### Density and volume per atom calculated for crystals of space group P222_1

Using the unnamed code with PBE, we computed the density and volume per atom of 6 crystals of space group P222_1, and the table reports the results.

| crystal | density (g/cm³) | volume per atom (Å³) |
|---|---|---|
| GaInSbN | 5.9 | 22.5 |
| AlGaAsN | 4.7 | 16.5 |
| GaInSbAs | 5.3 | 29.8 |
| BC2N | 3.4 | 5.9 |
| AlGaPN | 3.8 | 15.5 |
| GaInSbP | 5.0 | 28.1 |

As a rule, though not without exceptions, the crystals with the higher densities also show the larger volumes per atom. GaInSbN runs against this trend. Its density is higher than that of GaInSbAs (5.9 g/cm³ against 5.3 g/cm³), yet its volume per atom is smaller (22.5 Å³ against 29.8 Å³). Density follows directly from two quantities, the mean atomic mass and the volume per atom, as their ratio. If the mass is given in u and the volume in Å³, a factor of 1.6605 converts the result to g/cm³. The 3 crystals that contain indium have a mean volume per atom of 26.8 Å³, the others one of 12.6 Å³.

It should be kept in mind that these calculations do not establish whether every crystal listed can be made. Some exist only on paper.